### Crystals of space group R3, computed Debye temperature, elastic constant C12 and formation energy

Calculated Debye temperature, elastic constant C12 and formation energy for 8 crystals of space group R3 follow. Method: r2SCAN, program: unnamed code.

\begin{tabular}{lrrr}
\hline
crystal & elastic Debye temperature (K) & C12 (GPa) & formation energy (eV/atom) \\
\hline
Sc3InO6 & 601.9 & 158.80 & -3.32 \\
Co4SiGe3 & 487.3 & 130.07 & -0.13 \\
LuScAlBiO6 & 453.3 & 150.69 & -2.94 \\
LiTaNbAgO6 & 408.6 & 67.02 & -2.49 \\
La4Y2O9 & 328.8 & 135.95 & -3.71 \\
Zn6Se5S & 288.5 & 50.53 & -0.86 \\
Cd6Se5S & 184.8 & 45.10 & -0.77 \\
Hg6Se5S & 142.9 & 44.19 & -0.24 \\
\hline
\end{tabular}

A higher elastic constant C12 generally goes with a higher Debye temperature, though not in every case. An exception: LuScAlBiO6 has a higher elastic constant C12 than Co4SiGe3 (150.69 GPa, 130.07 GPa), while its Debye temperature of 453.3 K is lower than the 487.3 K of Co4SiGe3.